Results for crystals of space group P-3m1: densities of states near the Fermi level

We calculated the densities of states near the Fermi level of 10 crystals of space group P-3m1 with revPBE, running GPAW 26.7.0, and the values are set out in the table below. The crystal structures had been relaxed beforehand with PBEsol. The mean atomic mass listed in the table followed from the formula alone, not from the calculations.

```
crystal     DOS within 0.2 eV of the Fermi level (states/eV per atom)  mean atomic mass (u)
AlCo2Si2                                                        0.292                    40
Nb3CN2                                                          0.437                    53
MgHfCu2S4                                                       0.447                    57
MgHfCu2Se4                                                      0.453                    81
Nb3P2C                                                          0.522                    59
TiCdAg2O4                                                       0.850                    55
TiAg2HgO4                                                       0.919                    66
Pd2Pt                                                           1.865                   136
Ce2O3                                                           1.885                    66
NiPd                                                            1.897                    83
```

In most cases, a crystal with a higher density of states near the Fermi level than another also had a higher mean atomic mass. An exception was found in TiCdAg2O4 and MgHfCu2Se4. Although the density of states near the Fermi level was higher for TiCdAg2O4 (0.850 states/eV per atom) than for MgHfCu2Se4 (0.453 states/eV per atom), the mean atomic mass of TiCdAg2O4 was lower: 55 u against 81 u. A similar density of states near the Fermi level did not mean a similar mean atomic mass. The crystals Pd2Pt and Ce2O3 had a density of states near the Fermi level of 1.865 states/eV per atom and 1.885 states/eV per atom, but a mean atomic mass of 136 u and 66 u. The highest density of states near the Fermi level in the table was that of NiPd, 1.897 states/eV per atom, and the lowest was that of AlCo2Si2, 0.292 states/eV per atom.